The table covers 11 crystals of space group I-4 that contain tellurium. Its columns give the density and lattice parameter a, computed with PBEsol in CP2K.

```
crystal      density (g/cm³)  a (Å)
Ag2SnPbTe4             5.913  6.596
Au2SnPbTe4             7.022  6.582
Li2SnPbTe4             4.831  6.580
Cu2SnPbTe4             6.049  6.476
LiCuHgPbTe4            6.319  6.455
LiZnPTe4               4.753  6.444
Li2AlInTe4             4.388  6.407
AlGaAg2Te4             5.544  6.353
ZnAu2GeTe4             7.220  6.235
AlInCu2Te4             5.594  6.144
ZnCu2GeTe4             5.895  6.029
```

Of all the crystals here, Ag2SnPbTe4 has the largest lattice parameter a: 6.596 Å. At the other end sits ZnCu2GeTe4, with 6.029 Å. These crystals show no clear relation between density and lattice parameter a.